The maximum atomic spin moment and maximum gap near the Fermi level given here for 10 point defects in crystals that contain germanium came from r2SCAN calculations run in the unnamed code. The structures used here had first been relaxed with PBEsol.

```
crystal     crystal structure                                                                         defect  max. spin moment of an atom (μB)  max. gap near the Fermi level (eV)
SiGe3O8                    C2                                                     Al-doped, cell of 48 atoms                               0.2                               4.179
Si2GeN4                    Pm                                     Ge vacancy (site 1 of 2), cell of 41 atoms                               0.8                               3.149
SrTiGeO5               P2_1/c                                      O vacancy (site 4 of 5), cell of 31 atoms                               0.4                               2.738
GeO2                 P4_12_12                                                      F-doped, cell of 24 atoms                               0.1                               1.999
SiGe5N8                    Pm                                     Ge vacancy (site 5 of 5), cell of 27 atoms                               0.7                               1.558
MgTiGeO5                 Amm2                                                     Au-doped, cell of 48 atoms                               0.4                               1.472
CsGeBr3                   R3m                                                     Al-doped, cell of 35 atoms                               0.2                               1.309
MgCoGeO4                 Imma                      O vacancy (next to 1 Co, 1 Ge and 2 Mg), cell of 27 atoms                               2.4                               1.002
Si2Ge3SnN8                 Pm                                      N vacancy (site 2 of 8), cell of 27 atoms                               0.1                               0.587
Ti2Pt2SiGe              P-4m2  Pt-on-Ge antisite, −0.75% biaxial strain in the (001) plane, cell of 48 atoms                               0.2                               0.534
```

At the two ends of the range of maximum gap near the Fermi level stood Al-doped SiGe3O8 with 4.179 eV and the Pt-on-Ge antisite in Ti2Pt2SiGe with 0.534 eV. Knowing the maximum gap near the Fermi level of a crystal here gave no clear indication of its maximum atomic spin moment.